### A table of distance to the site's neighbours and maximum gap near the Fermi level for gallium-doped crystals

The table below lists the distance to the site's neighbours and maximum gap near the Fermi level of 9 gallium-doped crystals, calculated with PBEsol in VASP 6.6.1.

```
crystal,crystal structure,defect,mean distance to neighbours (Å),max. gap near the Fermi level (eV)
GeO2,I4_1/amd,"Ga-doped, cell of 30 atoms",1.95,2.43
MgZnO2,Cm,"Ga-doped, −1.5% biaxial strain in the (10-10) plane, cell of 36 atoms",1.88,1.52
AlInAg2Se4,I-4,"Ga-doped, cell of 32 atoms",2.43,0.34
SiC,P3m1,"Ga-doped, cell of 40 atoms",1.99,1.36
Si5Ge3,R3m,"Ga-doped, cell of 32 atoms",2.39,0.25
GeSb2Te4,–,"Ga-doped, sheet, cell of 28 atoms",2.94,0.46
SiGeO4,Cmmm,"Ga-doped, +1% biaxial strain in the (001) plane, cell of 24 atoms",1.94,2.77
Hf3Si3N8,R3,"Ga-doped, cell of 28 atoms",2.00,2.22
Sc2AlInN4,I-4m2,"Ga-doped, cell of 32 atoms",2.24,1.44
```

Among these crystals, Ga-doped Si5Ge3 has the smallest maximum gap near the Fermi level (0.25 eV) and Ga-doped SiGeO4 the largest (2.77 eV). Crystals with a larger distance to the site's neighbours mostly have a smaller maximum gap near the Fermi level. One pair that goes against it is Ga-doped GeO2 (distance to the site's neighbours 1.95 Å, maximum gap near the Fermi level 2.43 eV) and Ga-doped MgZnO2 (distance to the site's neighbours 1.88 Å, maximum gap near the Fermi level 1.52 eV). Ga-doped GeO2 has the larger distance to the site's neighbours, yet its maximum gap near the Fermi level is larger.